In the table, 7 films with (10-10) faces are given with their work function and density of states near the Fermi level, which were obtained from HSE06 calculations in the unnamed code. The calculations were done on structures that had previously been relaxed with r2SCAN.

```
crystal,crystal structure,film,work function (eV),DOS within 0.2 eV of the Fermi level (states/eV per atom)
Nb2Al3Cu(10-10),P6_3/mmc,8.8 Å,4.2,0.441
CrAg2O2(10-10),P-3m1,7.6 Å,4.8,0.134
WB3(10-10),R-3m,7.5 Å,5.6,0.224
Cr2N(10-10),P-31m,8.2 Å,4.3,0.421
CoS(10-10),NiAs type,11.4 Å,5.2,0.224
Zr6GeBi2(10-10),P-62m,19.8 Å,3.7,0.459
Mo2C(10-10),P-31m,13.5 Å,4.5,0.551
```

Of all crystals in the table, CrAg2O2(10-10) has the lowest density of states near the Fermi level (0.134 states/eV per atom) and Mo2C(10-10) the highest (0.551 states/eV per atom). Crystals with a larger work function tend to have a lower density of states near the Fermi level. Mo2C(10-10) and Nb2Al3Cu(10-10) go against this. Although the work function of Mo2C(10-10) (4.5 eV) is larger than that of Nb2Al3Cu(10-10) (4.2 eV), a higher density of states near the Fermi level is obtained for Mo2C(10-10): 0.551 states/eV per atom against 0.441 states/eV per atom.